# Comparing minimum direct gap, ionisation energy, electron affinity and mean nearest-neighbour distance across films that contain carbon

For 6 films that contain carbon, we worked out the minimum direct gap, ionisation energy, electron affinity and mean nearest-neighbour distance. The method was r2SCAN+D3(BJ), and the program was the unnamed code. The table shows the values.

```
crystal          crystal structure    film  minimum direct gap (eV)  ionisation energy (eV)  electron affinity (eV)  mean nearest-neighbour distance (Å)
SiC(100)                      C2/m  19.9 Å                      1.0                     4.2                   3.488                               1.7342
Ag2CO3(001)                 P2_1/m   4.9 Å                      2.2                     5.9                   4.144                               1.5544
CdCN2(11-20)                  R-3m   8.8 Å                      2.6                     5.1                   2.539                               1.4857
ZnCN2(110)                   I-42d   9.3 Å                      4.0                     6.3                   2.722                               1.3923
RbSrCO3F(11-20)              P-6m2   5.3 Å                      4.2                     5.4                   1.172                               1.8382
CO2(001)                  P4_12_12  16.9 Å                      6.5                     9.4                   3.117                               1.3455
```

CO2(001) has the highest ionisation energy in the table, at 9.4 eV. SiC(100) has the lowest ionisation energy, at 4.2 eV. In most cases, a larger mean nearest-neighbour distance goes with a lower ionisation energy. There may be exceptions. The trend does not hold for Ag2CO3(001) and CdCN2(11-20). Ag2CO3(001) has a mean nearest-neighbour distance of 1.5544 Å and CdCN2(11-20) one of 1.4857 Å. Still, the ionisation energy of Ag2CO3(001) is higher: 5.9 eV against 5.1 eV. Of the crystals in the table, 3 contain oxygen. On average, their ionisation energy is 6.9 eV. For the remaining ones it is 5.2 eV.